## Calculated minimum direct gaps for crystals that contain tellurium

We calculated the minimum direct gaps of 12 crystals that contain tellurium with rSCAN, using GPAW 26.7.0, and collect the values below. All crystals entered the calculations in structures previously relaxed with PBEsol. The mean atomic mass listed here is derived from the formula rather than calculated.

```
crystal     structure  mean atomic mass (u)  minimum direct gap (eV)
LiY3TeSeS3        P-6                  64.0                      1.9
BaLiTeF        P4/nmm                  72.7                      3.0
FeTe2            Pnnm                 103.7                      0.9
Ca4Te3Se        P-4m2                  77.8                      2.9
AlGaCu2Te4        I-4                  91.8                      1.1
In2HgTe4          I-4                 134.4                      0.9
Zn4TeSe3        P-43m                  78.3                      1.6
Mg4TeSe3        P-43m                  57.7                      2.7
RuTe2            Pnnm                 118.8                      1.2
TaCu3Te4        P-43m                 110.2                      1.7
HgTe           P3_221                 164.1                      0.8
Zn4TeSe2S          Pm                  72.4                      1.3
```

In most pairs of crystals, the one with the larger minimum direct gap has the lower mean atomic mass. An exception appears between BaLiTeF (minimum direct gap 3.0 eV, mean atomic mass 72.7 u) and LiY3TeSeS3 (minimum direct gap 1.9 eV, mean atomic mass 64.0 u). The minimum direct gap is larger for BaLiTeF, but its mean atomic mass is higher. No crystal in the table exceeds the minimum direct gap of BaLiTeF, and none falls below that of HgTe. Crystals that contain selenium (5 in the table) reach a mean minimum direct gap of 2.1 eV, compared with 1.4 eV for the rest.